# Table of Fermi velocities for crystals of two elements

Fermi velocities were calculated for 11 crystals of two elements with revPBE in VASP and are collected below. Mean atomic mass: taken from the formula, not computed.

```
crystal  structure  mean atomic mass (u)  mean Fermi velocity (×10⁵ m/s)
TaMo     CsCl type                 138.4                            7.29
TiTa          Cmmm                 114.4                            3.43
AgRu       WC type                 104.5                            3.84
WB2         P6/mmm                  68.5                            7.09
AlAg       WC type                  67.4                           10.27
Ti2Pd       I4/mmm                  67.4                            3.91
AlRh       WC type                  64.9                            4.93
FeNi     CsCl type                  57.3                            2.48
ZrN      rock salt                  52.6                            9.85
TiSi          Cmmm                  38.0                            4.17
VC       rock salt                  31.5                            4.51
```

- The highest Fermi velocity belongs to AlAg (10.27 ×10⁵ m/s) and the lowest to FeNi (2.48 ×10⁵ m/s).
- Checked Fermi velocity against mean atomic mass: no clear connection in these data.
- Crystals that contain titanium: 3, mean Fermi velocity 3.84 ×10⁵ m/s. All others: mean 6.28 ×10⁵ m/s.